Below you'll find the lattice parameter a and density of 13 crystals of space group P3m1 that contain nitrogen. Everything was calculated in ABINIT at the PBEsol level. The mean atomic mass is fixed by the formula alone and isn't an output of the calculations.

| crystal | a (Å) | mean atomic mass (u) | density (g/cm³) |
|---|---|---|---|
| Y2GaN3 | 3.538 | 48.26 | 5.09 |
| Sc2GaN3 | 3.343 | 33.61 | 4.21 |
| GaIn3N4 | 3.448 | 58.78 | 6.75 |
| AlIn2N3 | 3.378 | 49.77 | 5.99 |
| Al2GaInN4 | 3.227 | 36.82 | 5.14 |
| AlB2N3 | 2.745 | 15.10 | 3.40 |
| GaInB2N4 | 2.945 | 32.77 | 5.78 |
| LuCuBrN | 3.615 | 83.11 | 7.78 |
| InBPN | 3.341 | 42.65 | 5.16 |
| GaBiN2 | 3.333 | 76.68 | 8.09 |
| YAl4BN6 | 3.120 | 24.31 | 3.74 |
| ScAl2GaN4 | 3.215 | 28.08 | 4.02 |
| Sc2AlN3 | 3.311 | 26.49 | 3.38 |

LuCuBrN has the largest lattice parameter a here, 3.615 Å. At the other end is AlB2N3, with 2.745 Å. In most cases, a crystal with a higher mean atomic mass also has a larger lattice parameter a.

One exception is GaBiN2 against Y2GaN3: GaBiN2 has the higher mean atomic mass (76.68 u versus 48.26 u), but its lattice parameter a is smaller, 3.333 Å versus 3.538 Å. The 4 crystals that contain boron have a mean lattice parameter a of 3.038 Å, the rest 3.379 Å.